## Calculated Debye temperature and Young's modulus for crystals that contain arsenic

The Debye temperature and Young's modulus shown here for 10 crystals that contain arsenic were obtained by calculation, with PET-MAD-S 1.6+D3(BJ) as the method and UPET 0.3.1 as the program.

```
crystal        structure  elastic Debye temperature (K)  Young's modulus (GPa)
Al2AsP             P-4m2                          446.5                 109.45
Ga3As2P             P3m1                          351.2                 108.87
Ga6In6Sb9AsP2         P1                          238.0                  69.07
In5As3P2             R3m                          245.5                  68.12
Ga3SbAsP            P3m1                          316.4                  96.61
AlGaIn2As4          Pmm2                          280.8                  81.51
GaInAs2              R3m                          270.2                  80.29
AlGa2As3            P3m1                          339.8                 101.40
AlInAsP             Pmm2                          326.1                  88.56
Ga2In2SbAsP2          Pm                          285.4                  84.07
```

As a rule, though not a strict one, the crystals with a higher Debye temperature are also those with a higher Young's modulus. The tendency does not always hold. For In5As3P2 the Debye temperature is 245.5 K, for Ga6In6Sb9AsP2 it is 238.0 K. The Young's modulus of In5As3P2 is 68.12 GPa, which is lower than the 69.07 GPa of Ga6In6Sb9AsP2. Averaged over the 6 crystals that contain indium, the Debye temperature comes to 274.3 K. For the remaining crystals the mean is 363.5 K.